The table covers 16 point defects in crystals that contain niobium. Its columns give the substitution energy and density of states near the Fermi level, as calculated with PBEsol in Quantum ESPRESSO 7.5.

| crystal | crystal structure | defect | substitution energy (eV) | DOS within 0.4 eV of the Fermi level (states/eV per atom) |
|---|---|---|---|---|
| Nb2WCN2 | P3m1 | O-doped, cell of 24 atoms | -1.20 | 0.13 |
| TaNbCN | R3m | Zr-doped, cell of 28 atoms | -1.19 | 0.31 |
| Hf3Nb5N8 | Pmm2 | O-doped, cell of 32 atoms | -1.03 | 0.29 |
| TaNbC2 | P4/mmm | Hf-doped, cell of 32 atoms | -0.89 | 0.33 |
| NbMo3CN3 | P3m1 | O-doped, cell of 32 atoms | -0.53 | 0.38 |
| HfNbC2 | R-3m | Zr-doped, cell of 28 atoms | -0.51 | 0.28 |
| NbN | WC type | Zr-doped, cell of 36 atoms | -0.29 | 0.19 |
| Zr3NbC4 | R-3m | Hf-doped, cell of 32 atoms | -0.14 | 0.24 |
| TaNbAlCo | F-43m | W-doped, cell of 32 atoms | -0.07 | 1.17 |
| ZrNb2CN2 | Immm | Hf-doped, cell of 30 atoms | -0.07 | 0.40 |
| HfNbAlC | P-3m1 | Zr-doped, cell of 32 atoms | 0.08 | 0.34 |
| NbB2 | P6/mmm | Ta-doped, +1.2% biaxial strain in the (0001) plane, cell of 24 atoms | 0.20 | 0.32 |
| TiNbInC | P-6m2 | Ag-doped, cell of 32 atoms | 0.91 | 0.43 |
| NbCo2 | cubic Laves | Au-doped, cell of 24 atoms | 0.99 | 1.48 |
| ScNbSi4 | I4/mmm | W-doped, cell of 24 atoms | 1.46 | 0.55 |
| NbMoN2 | P-3m1 | In-doped, cell of 32 atoms | 2.10 | 0.38 |

The table shows a tendency. The higher the density of states near the Fermi level, the higher the substitution energy, in most cases. W-doped TaNbAlCo goes against this tendency when set beside In-doped NbMoN2. Its density of states near the Fermi level is higher (1.17 states/eV per atom against 0.38 states/eV per atom). Its substitution energy is lower (-0.07 eV against 2.10 eV). All defects here are neutral, and their energies refer to atoms exchanged with the pure elements.